# Table of distance to the site's neighbours, change in volume per atom and density of states near the Fermi level for point defects in crystals that contain carbon

This table gives calculated distance to the site's neighbours, change in volume per atom and density of states near the Fermi level for 8 point defects in crystals that contain carbon. The method is PBE, and the program is VASP.

```
crystal    crystal structure                                                              defect  mean distance to neighbours (Å)  change in volume (%)  DOS within 0.4 eV of the Fermi level (states/eV per atom)
HfNbCN                P4/mmm                                                               25% P                           2.4744                  6.38                                                      0.287
YB2C2                 P4/mbm                                           O-doped, cell of 30 atoms                           1.9204                  3.08                                                      0.136
Zr2CS               P6_3/mmc                                           B-doped, cell of 32 atoms                           2.3662                  0.74                                                      0.216
SiC                     Pmm2  N-doped, +2.4% biaxial strain in the (010) plane, cell of 32 atoms                           1.8000                  0.48                                                      0.176
TaNbC2                  R-3m                                          Sc-doped, cell of 28 atoms                           2.2739                  0.38                                                      0.324
Ti3CN2                 P-3m1                                                            8.33% Mo                           2.1736                  0.35                                                      0.363
MgZrCu2C2             P4/mmm                                                             12.5% N                           1.9075                 -0.77                                                      0.458
Fe8CN                  Fm-3m                                                            12.5% Ni                           1.8675                 -0.92                                                      0.902
```

Crystals with a higher density of states near the Fermi level mostly have a smaller change in volume per atom. HfNbCN with 25% P and N-doped SiC go against the tendency. With 0.287 states/eV per atom against 0.176 states/eV per atom, the density of states near the Fermi level of HfNbCN with 25% P is higher, while its change in volume per atom, 6.38 %, is larger than that of N-doped SiC, 0.48 %. Of all entries, Fe8CN with 12.5% Ni shows the highest density of states near the Fermi level and O-doped YB2C2 the lowest density of states near the Fermi level.